Crystals of space group Cm: minimum direct gap, mean nearest-neighbour distance and formation energy

The table below lists the minimum direct gap, mean nearest-neighbour distance and formation energy of 10 crystals of space group Cm, all calculated with PBE in CP2K.

| crystal | minimum direct gap (eV) | mean nearest-neighbour distance (Å) | formation energy (eV/atom) |
|---|---|---|---|
| La3ScO6 | 3.2 | 2.2285 | −3.33 |
| VGaSb4O10 | 2.3 | 1.9242 | −1.47 |
| Al5GaAsP5 | 1.9 | 2.3921 | −0.61 |
| Al2InBN4 | 1.7 | 1.7777 | −0.66 |
| AlGaS3 | 1.2 | 2.3170 | −0.82 |
| SiGe2SnS5 | 1.1 | 2.3606 | −0.27 |
| AlGaIn2P4 | 1.0 | 2.4371 | −0.40 |
| Al5GaP5N | 0.9 | 2.2354 | −0.61 |
| GeSnSb4S8 | 0.5 | 2.5363 | −0.18 |
| Si10GeSn | 0.5 | 2.3927 | 0.07 |

Of all the crystals here, GeSnSb4S8 has the largest mean nearest-neighbour distance (2.5363 Å), while Al2InBN4 has the smallest (1.7777 Å). If you plot the formation energy against the mean nearest-neighbour distance, most points follow a rising trend, so a larger mean nearest-neighbour distance usually means a higher formation energy. Not every pair follows the trend. Compare La3ScO6 and Al2InBN4: the mean nearest-neighbour distance is 2.2285 Å for La3ScO6 and 1.7777 Å for Al2InBN4, while the formation energy is −3.33 eV/atom and −0.66 eV/atom, so here the formation energy is lower for the crystal whose mean nearest-neighbour distance is larger. La3ScO6 and Al5GaP5N have nearly equal mean nearest-neighbour distances, 2.2285 Å and 2.2354 Å, yet quite different formation energies, −3.33 eV/atom and −0.61 eV/atom.